Below are the maximum atomic spin moment and density of states near the Fermi level of 9 films with (111) faces. They come from PBEsol calculations in FLEUR MaX-R8.1. The structures come from an earlier relaxation with PBE.

```
crystal       crystal structure                     film  max. spin moment of an atom (μB)  DOS within 0.2 eV of the Fermi level (states/eV per atom)
MnZn3(111)           Cu3Au type                    8.8 Å                             3.594                                                       0.58
Fe3Pd(111)           Cu3Au type                    8.6 Å                             2.891                                                       1.23
Co3Cu2(111)                   –  10 Å, Cu at the surface                             1.668                                                       0.85
Co3Ru2(111)                   –  10 Å, Ru at the surface                             1.601                                                       1.40
Ni3Pt(111)           Cu3Au type                    8.4 Å                             0.808                                                       1.72
Ni3Pd(111)                    –   8 Å, Ni at the surface                             0.773                                                       1.84
Ni(111)                     fcc                   10.2 Å                             0.701                                                       1.82
PtRh(111)                     –   9 Å, Rh at the surface                             0.615                                                       2.08
Ni6PtGe(111)                  –   8 Å, Ge at the surface                             0.509                                                       1.58
```

PtRh(111) has the highest density of states near the Fermi level, 2.08 states/eV per atom. MnZn3(111) has the lowest density of states near the Fermi level, 0.58 states/eV per atom. The maximum atomic spin moment largely runs against the density of states near the Fermi level. Crystals with a higher density of states near the Fermi level mostly show a smaller maximum atomic spin moment. Ni3Pd(111) and Ni6PtGe(111) go against this trend. The density of states near the Fermi level of Ni3Pd(111) is higher (1.84 states/eV per atom against 1.58 states/eV per atom). Yet its maximum atomic spin moment is larger: 0.773 μB against 0.509 μB. On average, the density of states near the Fermi level is 1.74 states/eV per atom for the 4 crystals that contain nickel. For the rest, it is 1.23 states/eV per atom.